Calculations with PBEsol in the unnamed code supplied the change in volume per atom and gap between filled and empty levels shown below for 11 point defects in crystals that contain vanadium.

```
crystal  crystal structure                      defect  change in volume (%)  gap between filled and empty levels (eV)
LaVO4             I4_1/amd  Nb-doped, cell of 36 atoms                  1.46                                      3.15
YVO4                I4_1/a   S-doped, cell of 24 atoms                  4.48                                      1.58
NbVO5                   Cc  Cl-doped, cell of 28 atoms                  3.99                                      0.36
BiVO4               I4_1/a  Ge-doped, cell of 24 atoms                 -1.45                                      0.29
MgV2O6                Amm2   P-doped, cell of 36 atoms                  0.32                                      0.10
LuVO4               I4_1/a  Sn-doped, cell of 24 atoms                  2.77                                      0.00
VCoSi         half-Heusler                      25% Pd                  5.14                                      0.00
Ba3V2O8               R-3m                     12.5% P                 12.81                                      0.00
Ta3VO10                 Pm                       10% N                  0.92                                      0.00
V2O5                  Pmmn   P-doped, cell of 28 atoms                  1.47                                      0.00
VGaC2                   Cm  Ge-doped, cell of 40 atoms                 -0.24                                      0.00
```

Of the crystals listed, Ba3V2O8 with 12.5% P has the largest change in volume per atom, at 12.81 %, and Ge-doped BiVO4 the smallest, at -1.45 %. The gap between filled and empty levels and the change in volume per atom show no clear relation in this table.